For 13 crystals of space group I4mm, the maximum atomic spin moment, density and volume per atom given below were obtained from PBEsol calculations carried out in VASP 6.6.1.

| crystal | max. spin moment of an atom (μB) | density (g/cm³) | volume per atom (Å³) |
|---|---|---|---|
| HfCrRuN3 | 2.56 | 10.40 | 9.95 |
| Fe4Ni3 | 2.50 | 8.78 | 10.79 |
| Hf2CrCN2 | 2.53 | 11.39 | 10.91 |
| Fe2Co2Ni3Pt | 2.60 | 11.07 | 11.26 |
| Co3IrRu | 1.67 | 13.25 | 11.78 |
| Ca3MnReO7 | 2.78 | 5.53 | 11.84 |
| SrMnInO4 | 3.03 | 6.24 | 12.22 |
| FeCoPd | 2.76 | 9.93 | 12.34 |
| GdMnInO4 | 6.76 | 7.48 | 12.41 |
| Ca3HfCrO7 | 1.81 | 5.11 | 12.52 |
| BaMgIrO4 | 0.53 | 7.55 | 13.13 |
| PrAl3Cu | 1.92 | 5.11 | 18.54 |
| GdAl3Au | 6.80 | 7.46 | 19.38 |

GdAl3Au and HfCrRuN3 mark the two ends of the volume per atom range, at 19.38 Å³ and 9.95 Å³ respectively. A higher density is, for most entries, accompanied by a smaller volume per atom. One exception concerns BaMgIrO4 and Ca3MnReO7. The density is higher for BaMgIrO4 (7.55 g/cm³) than for Ca3MnReO7 (5.53 g/cm³), whereas the volume per atom is larger for BaMgIrO4 (13.13 Å³) than for Ca3MnReO7 (11.84 Å³). Although BaMgIrO4 has the larger volume per atom, it is the denser of the two, because its atoms are heavier on average: 60 u against 39 u for Ca3MnReO7. Since density is the mean atomic mass divided by the volume per atom, this accounts for the difference entirely. BaMgIrO4 and GdAl3Au have nearly the same density (7.55 g/cm³ and 7.46 g/cm³) but clearly different volumes per atom (13.13 Å³ and 19.38 Å³).